Calculated gap between filled and empty levels and maximum atomic spin moment of point defects in crystals that contain aluminium

Below are calculated gap between filled and empty levels and maximum atomic spin moment for 11 point defects in crystals that contain aluminium. The values come from r2SCAN+D4 calculations run in VASP 6.6.1. Before these calculations, all structures were relaxed with r2SCAN.

\begin{tabular}{lrrrr}
\hline
crystal & crystal structure & defect & gap between filled and empty levels (eV) & max. spin moment of an atom (μB) \\
\hline
Al2SiO5 & P-1 & Si vacancy (site 1 of 2), cell of 31 atoms & 1.22 & 0.740 \\
LuAl3O6 & R3 & Lu vacancy, cell of 39 atoms & 0.28 & 0.571 \\
Al3B5N8 & Cm & B vacancy (site 4 of 5), cell of 31 atoms & 0.29 & 0.524 \\
Mg2Al3GaO8 & Cm & Mg vacancy (site 2 of 2), cell of 27 atoms & 0.31 & 0.517 \\
Al2GaIn3N6 & Cm & N interstitial, cell of 25 atoms & 0.71 & 0.402 \\
Al2InN3 & P3m1 & Cd-doped, cell of 36 atoms & 0.05 & 0.400 \\
AlGaAg2S4 & I-4 & Ga vacancy, cell of 31 atoms & 0.09 & 0.245 \\
Sr3AlO4F & I4/mcm & Cd-doped, cell of 36 atoms & 0.25 & 0.196 \\
Al2GaInS6 & R3 & Hg-doped, cell of 30 atoms & 0.00 & 0.092 \\
Al3SbAs2 & I-4m2 & As vacancy, cell of 29 atoms & 0.22 & 0.042 \\
Al2SbAs & P3m1 & As-on-Al antisite (site 6 of 6), cell of 48 atoms & 0.23 & 0.000 \\
\hline
\end{tabular}

Of all entries, the gap between filled and empty levels is largest for the Si vacancy in Al2SiO5, at 1.22 eV, and smallest for Hg-doped Al2GaInS6, at 0.00 eV. Across the table, maximum atomic spin moment and gap between filled and empty levels largely rise together. The Lu vacancy in LuAl3O6 has a larger maximum atomic spin moment than the N interstitial in Al2GaIn3N6, 0.571 μB against 0.402 μB, but a smaller gap between filled and empty levels, 0.28 eV against 0.71 eV. This runs against the trend. The N interstitial in Al2GaIn3N6 and Cd-doped Al2InN3 are close in maximum atomic spin moment, at 0.402 μB and 0.400 μB, yet their gap between filled and empty levels differs markedly, 0.71 eV for the N interstitial in Al2GaIn3N6 and 0.05 eV for Cd-doped Al2InN3.